## Screening of crystals of the CsCl type: mean nearest-neighbour distance and maximum zone-centre phonon frequency without LO shift

Calculations with vdW-DF-C09 in SIESTA 5.4.2 provided the mean nearest-neighbour distance and maximum zone-centre phonon frequency without LO shift of 8 crystals of the CsCl type, which are presented in the following table.

\begin{tabular}{lrr}
\hline
crystal & mean nearest-neighbour distance (Å) & max. phonon at Γ, no LO shift (cm⁻¹) \\
\hline
AgPb & 3.1086 & 95.8 \\
AgSn & 3.0396 & 106.1 \\
InAg & 2.9800 & 115.1 \\
MgAg & 2.8472 & 232.3 \\
WMo & 2.7290 & 190.9 \\
LiAg & 2.6883 & 349.3 \\
CoPt & 2.5823 & 190.8 \\
RuSi & 2.5314 & 235.2 \\
\hline
\end{tabular}

The data suggest an inverse tendency: where the maximum zone-centre phonon frequency without LO shift is higher, the mean nearest-neighbour distance is usually smaller. An exception is MgAg. Its maximum zone-centre phonon frequency without LO shift (232.3 cm⁻¹) is higher than that of CoPt (190.8 cm⁻¹), yet its mean nearest-neighbour distance, 2.8472 Å, is larger than the 2.5823 Å of CoPt. AgPb shows the largest mean nearest-neighbour distance in the set, 3.1086 Å, while the smallest mean nearest-neighbour distance, 2.5314 Å, is found for RuSi.